## Calculated volume per atom and density for crystals that contain selenium

We ran PBE calculations in the unnamed plane-wave code on 14 crystals that contain selenium, and what you see in the table are the resulting volume per atom and density. The mean atomic mass isn't something we calculated. It follows directly from the formula.

| crystal | structure | volume per atom (Å³) | mean atomic mass (u) | density (g/cm³) |
|---|---|---|---|---|
| Li3SeF | P6/mmm | 21.16 | 24 | 1.86 |
| BSe2 | cubic Laves | 21.54 | 56 | 4.34 |
| MgZn2TeSe2 | P-6m2 | 26.14 | 73 | 4.67 |
| ZnSe | P-6m2 | 22.76 | 72 | 5.27 |
| CaSn3Se4 | Pm-3m | 27.57 | 89 | 5.36 |
| Ge2SnSe3 | P-3m1 | 24.34 | 83 | 5.70 |
| ZrSe2 | fluorite | 23.92 | 83 | 5.76 |
| Zn2Se | P6/mmm | 19.54 | 70 | 5.94 |
| GaSe3 | Fm-3m | 20.40 | 77 | 6.24 |
| Cd4Se | I4/mmm | 26.45 | 106 | 6.64 |
| Bi2Se3 | Cmmm | 31.43 | 131 | 6.92 |
| HgSe | zinc blende | 30.66 | 140 | 7.57 |
| WSe2 | R-3m | 24.28 | 114 | 7.79 |
| TaSe2 | rutile | 23.55 | 113 | 7.96 |

There's a tendency here. Where the volume per atom is larger, the mean atomic mass is usually higher as well. Against the trend, MgZn2TeSe2 has a larger volume per atom than TaSe2, 26.14 Å³ against 23.55 Å³, and a mean atomic mass that is lower, 73 u against 113 u. Likewise for CaSn3Se4 and WSe2: CaSn3Se4 comes with the larger volume per atom (27.57 Å³ versus 24.28 Å³), and still the mean atomic mass of CaSn3Se4 is lower than that of WSe2, 89 u as opposed to 114 u. Among these crystals, Bi2Se3 has the largest volume per atom, 31.43 Å³, while Zn2Se has the smallest, 19.54 Å³.